**Zirconium vacancies: calculated outward shift of the neighbours and gap between filled and empty levels**

The values of outward shift of the neighbours and gap between filled and empty levels below were calculated, not measured. They cover 7 zirconium vacancies and were obtained with rev-vdW-DF2 in VASP.

```
crystal     crystal structure                                                                  defect  mean outward shift of neighbours (Å)  gap between filled and empty levels (eV)
ZrTe5                    Cmcm                                            Zr vacancy, cell of 35 atoms                                 -0.17                                       0.0
ZrHfSe4                 P-3m1  Zr vacancy, +1.5% biaxial strain in the (0001) plane, cell of 23 atoms                                 -0.01                                       0.6
ZrTiSeS3                 P3m1                                            Zr vacancy, cell of 23 atoms                                  0.00                                       0.3
ZrC                       R3m                              Zr vacancy (site 2 of 2), cell of 27 atoms                                  0.14                                       0.0
Zr2HfSe3S3               P3m1                              Zr vacancy (site 1 of 2), cell of 35 atoms                                  0.19                                       0.4
ZrHfS4                  P-3m1                                            Zr vacancy, cell of 23 atoms                                  0.26                                       1.1
Zr2HfS6                 P-3m1                                            Zr vacancy, cell of 35 atoms                                  0.28                                       1.0
```

As a tendency, a larger outward shift of the neighbours goes with a larger gap between filled and empty levels. The Zr vacancy in ZrC and the Zr vacancy in ZrHfSe4 go against the tendency. The outward shift of the neighbours is larger for the Zr vacancy in ZrC, at 0.14 Å against -0.01 Å. Its gap between filled and empty levels is still smaller, at 0.0 eV against 0.6 eV. Averaged over the 4 crystals that contain hafnium, the gap between filled and empty levels is 0.8 eV. The remaining crystals give 0.1 eV.